Here we look at 10 crystals that contain tin. For each one, the table gives the minimum optical phonon frequency and Debye temperature, calculated with PET-OMat-S using UPET.

| crystal | min. optical phonon at Γ (cm⁻¹) | elastic Debye temperature (K) |
|---|---|---|
| Zr3Sn3N8 (R3) | 78.8 | 323.82 |
| Si5Ge8Sn3 (Cm) | 44.8 | 334.41 |
| PtSn (NiAs type) | 76.2 | 214.69 |
| Ca2SnPI3 (P4/mmm) | -189.3 | 203.01 |
| Cd3SnTe2S2 (P4/mmm) | -113.2 | 211.60 |
| NiCu2Sn (Amm2) | 82.8 | 315.67 |
| Ni4Hg3Sn3 (P2/m) | 45.4 | 220.87 |
| HfNiSn (half-Heusler) | 167.3 | 339.70 |
| Ge7Sn5 (R3) | 39.9 | 256.46 |
| Zr5SnN6 (C2/m) | 86.8 | 499.88 |

Of all the crystals in the table, HfNiSn has the highest minimum optical phonon frequency, 167.3 cm⁻¹, and Ca2SnPI3 has the lowest, -189.3 cm⁻¹. There is a tendency here: a higher Debye temperature usually goes along with a higher minimum optical phonon frequency. Here is one case that does not fit: the Debye temperature is 334.41 K for Si5Ge8Sn3 and 214.69 K for PtSn, while the minimum optical phonon frequency is 44.8 cm⁻¹ for Si5Ge8Sn3 and 76.2 cm⁻¹ for PtSn, so Si5Ge8Sn3 has the lower minimum optical phonon frequency of the two. For PtSn, the Debye temperature is 214.69 K and the minimum optical phonon frequency is 76.2 cm⁻¹. For Cd3SnTe2S2, the Debye temperature is close at 211.60 K, but the minimum optical phonon frequency is clearly different at -113.2 cm⁻¹.

Phonon tables like this one list imaginary frequencies as negative values. Whenever one appears, the structure is not stable in this form.